Calculated density and lattice parameter a of crystals with the rock-salt structure

Using VASP with vdW-DF, we computed the density and lattice parameter a for a set of 8 crystals with the rock-salt structure, listed in the table that follows. The mean atomic mass listed for each crystal is fixed by its formula and is not an outcome of the calculations.

```
crystal,mean atomic mass (u),density (g/cm³),a (Å)
CdO,64.2,7.5,4.8447
NiO,37.3,6.3,4.2835
NaI,74.9,3.5,6.5982
ScS,38.5,3.4,5.2941
LaTe,133.3,6.2,6.5902
YSb,105.3,5.6,6.2895
HfC,95.3,12.3,4.6914
MoP,63.5,6.7,5.0233
```

As a rule, though not without exceptions, a crystal with a higher density in this table has a smaller lattice parameter a. Not every crystal fits, though. CdO has a density of 7.5 g/cm³ against 6.3 g/cm³ for NiO, but its lattice parameter a, at 4.8447 Å, is larger than the 4.2835 Å of NiO. LaTe does not follow the tendency either. Its density of 6.2 g/cm³ is higher than the 3.4 g/cm³ of ScS, while its lattice parameter a of 6.5902 Å is larger than that of ScS, which is 5.2941 Å. Take NiO and LaTe. Their density is almost the same, 6.3 g/cm³ and 6.2 g/cm³, but the lattice parameter a comes out clearly different, 4.2835 Å and 6.5902 Å. The largest lattice parameter a belongs to NaI and the smallest lattice parameter a to NiO, with 6.5982 Å and 4.2835 Å respectively.